## Lattice parameter a and formation energy computed for crystals with the rock-salt structure

For 11 crystals with the rock-salt structure, the lattice parameter a and formation energy were calculated with optB88-vdW in SIESTA 5.4.2 and collected in the table below.

| crystal | a (Å) | formation energy (eV/atom) |
|---|---|---|
| ZnSe | 5.419 | −0.460 |
| LiCl | 5.147 | −2.145 |
| BN | 3.529 | 0.166 |
| PbO | 5.278 | −1.184 |
| CdO | 4.761 | −1.347 |
| YSb | 6.196 | −1.258 |
| PbTe | 6.590 | −0.447 |
| MgO | 4.262 | −3.102 |
| InN | 4.739 | 0.022 |
| CaO | 4.817 | −3.454 |
| GeTe | 6.109 | −0.116 |

The lattice parameter a and the formation energy showed no evident connection among these crystals. The lattice parameter a was almost equal for InN (4.739 Å) and CaO (4.817 Å), whereas the formation energy was distinctly different (0.022 eV/atom and −3.454 eV/atom).